This table holds calculated volume per atom and density of states near the Fermi level for 16 crystals that contain silicon. The method was rev-vdW-DF2, and the program was VASP.

| crystal | structure | volume per atom (Å³) | DOS within 0.2 eV of the Fermi level (states/eV per atom) |
|---|---|---|---|
| SiPbSb2 | R3m | 35.12 | 0.299 |
| SiGe6C3 | R3m | 16.08 | 0.310 |
| Ni4PtSi5 | P4/mmm | 11.96 | 0.358 |
| Si2Te5SeC | P3m1 | 24.55 | 0.128 |
| HfTa3Si4 | Pm | 15.67 | 0.506 |
| ZnSiPb2O5 | P3m1 | 14.43 | 0.118 |
| Si3GeSn2C4 | R3m | 14.83 | 0.182 |
| Ga2CuSiO6 | P-6m2 | 10.77 | 0.232 |
| Co2Si | P6_3/mmc | 10.52 | 0.897 |
| Nb3Ni3Si2GeSn | Pm | 15.75 | 0.617 |
| Ni2Ru2SiGe | P4mm | 12.74 | 1.164 |
| SiSeBr2 | C2/m | 26.22 | 0.250 |
| ZrNb2PdSi4 | Pm | 16.16 | 0.548 |
| Hf2Si3GeC4 | R3m | 13.65 | 0.171 |
| TaSi4Ge3C2 | R3m | 16.12 | 0.348 |
| SiPb3C2 | P3m1 | 20.72 | 0.311 |

In these data, volume per atom does not follow density of states near the Fermi level in any clear way. Split by whether they contain nickel, the crystals give mean densities of states near the Fermi level of 0.713 states/eV per atom for the 3 that do and 0.331 states/eV per atom for the others.

Some of these crystals exist only on paper, and calculations like these do not tell whether all of them can be made.